Films with (11-20) faces: band gap and surface energy

Here we collect calculated values of the band gap and surface energy for 21 films with (11-20) faces. Every value comes from PBEsol calculations run in Quantum ESPRESSO 7.5.

| crystal | crystal structure | film | band gap (eV) | surface energy (J/m²) |
|---|---|---|---|---|
| ZrNbC2(11-20) | R-3m | 6.4 Å | 0.00 | 3.4 |
| TaVN2(11-20) | P-6m2 | 4.3 Å | 0.00 | 3.3 |
| TiAlN2(11-20) | R-3m | 4.3 Å | 0.00 | 3.2 |
| Ti4HgPbC2(11-20) | P-6m2 | 4.7 Å | 0.00 | 2.2 |
| CoPd(11-20) | R-3m | 6.6 Å | 0.00 | 2.1 |
| ZrCrCN(11-20) | P3m1 | 4.5 Å | 0.00 | 2.0 |
| LaCuO3(11-20) | R-3c | 8.2 Å | 0.00 | 1.0 |
| AlGaB2N4(11-20) | P3m1 | 7.2 Å | 2.19 | 0.9 |
| Al5As4P(11-20) | R3m | 6.0 Å | 0.24 | 0.9 |
| AlInCu2O4(11-20) | R-3m | 6.1 Å | 0.37 | 0.9 |
| GaP(11-20) | wurtzite | 7.7 Å | 1.67 | 0.8 |
| Sc2CuGeN4(11-20) | P-6m2 | 6.8 Å | 0.23 | 0.7 |
| In2AsP(11-20) | R3m | 10.6 Å | 0.85 | 0.6 |
| SnPb2Te2Se(11-20) | P-3m1 | 6.6 Å | 0.00 | 0.5 |
| In4AsP2N(11-20) | R3m | 10.1 Å | 0.48 | 0.4 |
| Cd2SeS(11-20) | R-3m | 3.9 Å | 0.95 | 0.4 |
| Al5AsP2N2(11-20) | R3m | 7.1 Å | 1.31 | 0.4 |
| Zn4CdTe5(11-20) | R3m | 6.5 Å | 1.49 | 0.3 |
| InAuTe2(11-20) | R3m | 6.8 Å | 0.23 | 0.3 |
| ZnHgS2(11-20) | P3m1 | 3.9 Å | 2.19 | 0.2 |
| B2PN(11-20) | P3m1 | 5.8 Å | 0.82 | −0.2 |

The surface energy ranges from −0.2 J/m² for B2PN(11-20) up to 3.4 J/m² for ZrNbC2(11-20). There is a tendency, rather than a strict rule, for a larger band gap to accompany a lower surface energy.

The trend does not hold for AlGaB2N4(11-20) and InAuTe2(11-20). Although the band gap of AlGaB2N4(11-20) is larger (2.19 eV against 0.23 eV), its surface energy of 0.9 J/m² is higher than the 0.3 J/m² of InAuTe2(11-20). The tendency fails too for Al5As4P(11-20) relative to SnPb2Te2Se(11-20). The band gap of Al5As4P(11-20) is larger (0.24 eV and 0.00 eV respectively), but its surface energy is higher (0.9 J/m² and 0.5 J/m² respectively). The 3 crystals that contain carbon have a mean surface energy of 2.5 J/m², the others a mean of 0.9 J/m².